# Density, density of states near the Fermi level, formation energy and mean nearest-neighbour distance of crystals that contain aluminium from calculation

Covered here: 9 crystals that contain aluminium, each with its density, density of states near the Fermi level, formation energy and mean nearest-neighbour distance as calculated by LDA in SIESTA.

```
crystal,structure,density (g/cm³),DOS within 0.2 eV of the Fermi level (states/eV per atom),formation energy (eV/atom),mean nearest-neighbour distance (Å)
Al2Pb,CdI2 type,6.7,0.465,0.2431,2.92
Ti3Al4Ni2,C222,4.8,0.850,-0.2121,2.51
Al2CuRu,Cmme,7.1,0.464,-0.5051,2.51
HfAl3,I4/mmm,6.6,0.308,-0.4195,2.74
Al2CuIr,Cmme,9.9,0.082,-0.7044,2.52
AlSb,rock salt,5.4,0.558,-0.0046,2.84
AlBSb2,P-3m1,5.3,0.391,0.3545,2.29
Al3NiCuPt,P4mm,8.8,0.293,-0.6615,2.52
TaAlRu2,P4/mmm,12.1,0.222,-0.6802,2.63
```

- Values of formation energy range from −0.7044 eV/atom for Al2CuIr up to 0.3545 eV/atom for AlBSb2.
- Across the table, density mostly falls as formation energy increases, so a higher formation energy tends to mean a lower density.
- For Al2Pb (formation energy 0.2431 eV/atom, density 6.7 g/cm³) and Ti3Al4Ni2 (formation energy −0.2121 eV/atom, density 4.8 g/cm³), the tendency fails: the higher formation energy belongs to Al2Pb, yet its density is higher.
- Averaged over the 3 crystals that contain copper, the formation energy is −0.6237 eV/atom. For the rest, it is −0.1198 eV/atom.